Calculated values of band gaps are given for 6 crystals of space group Ama2. The calculations used HSEsol in VASP. The crystal structures had been relaxed beforehand with PBE. Unlike the other columns, the mean atomic mass comes from the formula alone.

\begin{tabular}{lrr}
\hline
crystal & band gap (eV) & mean atomic mass (u) \\
\hline
In2CdSe4 & 1.243 & 93.99 \\
BaCu2SnSe4 & 1.363 & 87.38 \\
SrCu2SnSe4 & 1.238 & 81.16 \\
ZnAl2Se4 & 2.463 & 62.18 \\
BaTiSnPbO6 & 4.152 & 60.71 \\
AlGaAg2S4 & 0.889 & 55.09 \\
\hline
\end{tabular}

BaTiSnPbO6 has the largest band gap (4.152 eV), while AlGaAg2S4 has the smallest band gap (0.889 eV). In this table the band gap and the mean atomic mass show no clear relation.